This table holds the minimum optical phonon frequency and bulk modulus of 17 crystals that contain arsenic, calculated with PBE in VASP.

| crystal | structure | min. optical phonon at Γ (cm⁻¹) | bulk modulus (GPa) |
|---|---|---|---|
| MnWAs | P4/nmm | 91.43 | 204 |
| RuSbAs | Pmn2_1 | 93.35 | 132 |
| CdAs2O6 | P-31m | 122.43 | 129 |
| SrNbAsO6 | P312 | 43.08 | 98 |
| Al2BAs2P | Imm2 | 89.26 | 86 |
| Al3Ga2As2P3 | Imm2 | 81.03 | 74 |
| Ga2BAs3 | P3m1 | 55.28 | 73 |
| AlIn2As2N | I-4m2 | 64.92 | 71 |
| AlGaInAs3 | Cm | 61.15 | 58 |
| GaInAs2 | P-4m2 | 59.51 | 54 |
| Al4Sb3As | Amm2 | 51.07 | 53 |
| Ga2SbAs | P3m1 | 45.23 | 51 |
| In3SbAsN | P3m1 | 31.06 | 50 |
| In4SbAsP2 | Amm2 | 33.91 | 49 |
| AlInSbAs | P3m1 | 41.05 | 49 |
| NaAsSeS | R3m | 47.16 | 45 |
| GaIn4Sb3As2 | R3m | 26.21 | 41 |

I get the highest bulk modulus for MnWAs, at 204 GPa, and the lowest bulk modulus for GaIn4Sb3As2, at 41 GPa. Sorting by minimum optical phonon frequency roughly sorts by bulk modulus too, since higher minimum optical phonon frequencies tend to come with higher bulk moduli. One pair that does not fit is AlGaInAs3 (minimum optical phonon frequency 61.15 cm⁻¹, bulk modulus 58 GPa) and SrNbAsO6 (minimum optical phonon frequency 43.08 cm⁻¹, bulk modulus 98 GPa). The minimum optical phonon frequency of AlGaInAs3 is higher, and still its bulk modulus is lower. NaAsSeS and In3SbAsN also go against the trend: NaAsSeS has the higher minimum optical phonon frequency (47.16 cm⁻¹ against 31.06 cm⁻¹), yet its bulk modulus is lower, 45 GPa against 50 GPa for In3SbAsN. Averaged over the 7 crystals that contain indium, the bulk modulus is 53 GPa. For the rest it is 94 GPa. I keep in mind that calculations like these say nothing about whether each crystal can be made, and some exist only on paper.